# Calculated effective hole mass, effective electron mass and minimum direct gap of crystals of four elements

Calculations with PBE in SIESTA gave the effective hole mass, effective electron mass and minimum direct gap of 11 crystals of four elements. The table below shows the results. Structure relaxation was done earlier, with PBEsol. The mean atomic mass is not a calculated result. It follows from the chemical formula.

```
crystal             hole mass (mₑ)  electron mass (mₑ)  mean atomic mass (u)  minimum direct gap (eV)
NaLiB2Br8 (Amm2)             3.711               1.411                    58                    4.658
LaTaPb2O6 (C2/m)             0.838               0.359                    83                    1.961
ScZn2Al3O8 (R-3m)            1.345               0.354                    27                    3.773
SrHfAl2O6 (I-42m)            0.994               1.162                    42                    3.287
MgZr2PbO6 (Pmm2)             1.624               0.552                    51                    3.276
Cs2Pb2I3Br3 (Pmmm)           0.121               0.154                   130                    1.163
La2ZrPbO6 (P2_1/c)           1.681               0.717                    67                    1.117
LiLa4AuO8 (Cmmm)             4.629               1.241                    63                    1.687
TaNbAg2O6 (R-3)              1.804               0.447                    59                    1.504
LaSc2SbO6 (R32)              1.550               0.460                    45                    1.101
ZrGe2SnO6 (Amm2)             1.237               0.435                    45                    1.614
```

The effective hole mass ranges from 0.121 mₑ for Cs2Pb2I3Br3 to 4.629 mₑ for LiLa4AuO8. The table shows a tendency. The larger the effective hole mass, the larger the effective electron mass, in most cases. The tendency does not hold for TaNbAg2O6 and SrHfAl2O6. The effective hole mass of TaNbAg2O6 is larger: 1.804 mₑ against 0.994 mₑ. But its effective electron mass is smaller: 0.447 mₑ against 1.162 mₑ. The mean effective hole mass is 1.066 mₑ for the 4 crystals that contain lead. It is 2.181 mₑ for the rest.